### Crystals that contain aluminium compared by minimum optical phonon frequency and maximum zone-centre phonon frequency without LO shift

This memo covers 10 crystals that contain aluminium. Their minimum optical phonon frequency and maximum zone-centre phonon frequency without LO shift come from PET-OMat-S calculations run in UPET and are given in the table that follows.

```
crystal          structure  min. optical phonon at Γ (cm⁻¹)  max. phonon at Γ, no LO shift (cm⁻¹)
HfAlPd        half-Heusler                              154                                225.04
AlCuAg                I4mm                              133                                241.49
MnAlPd2            Heusler                              113                                242.37
La2Al3In              Pmm2                               69                                313.05
MnAl5Co2CuPt            Pm                               88                                379.13
Rb2AlTlCl6          P4/mmm                             -284                                553.05
YAlInN3               Imm2                             -251                                573.90
YAlIn2N4              Pmm2                             -256                                611.53
Ti2AlC            P6_3/mmc                               93                                649.49
YAlInN3               I4mm                             -276                                715.69
```

The highest minimum optical phonon frequency in the table belongs to HfAlPd, and the lowest minimum optical phonon frequency belongs to Rb2AlTlCl6. In most rows, a higher maximum zone-centre phonon frequency without LO shift is paired with a lower minimum optical phonon frequency. Treat this as a tendency, not a rule. Ti2AlC and Rb2AlTlCl6 go against this tendency. The maximum zone-centre phonon frequency without LO shift of Ti2AlC (649.49 cm⁻¹) is higher than that of Rb2AlTlCl6 (553.05 cm⁻¹), yet its minimum optical phonon frequency (93 cm⁻¹) is higher than the minimum optical phonon frequency of Rb2AlTlCl6 (-284 cm⁻¹). The mean minimum optical phonon frequency is -261 cm⁻¹ among the 3 crystals that contain nitrogen and 52 cm⁻¹ among those that do not. Check the table for negative phonon frequencies before using a structure. A negative value stands for an imaginary frequency, and so the structure is not stable in this form.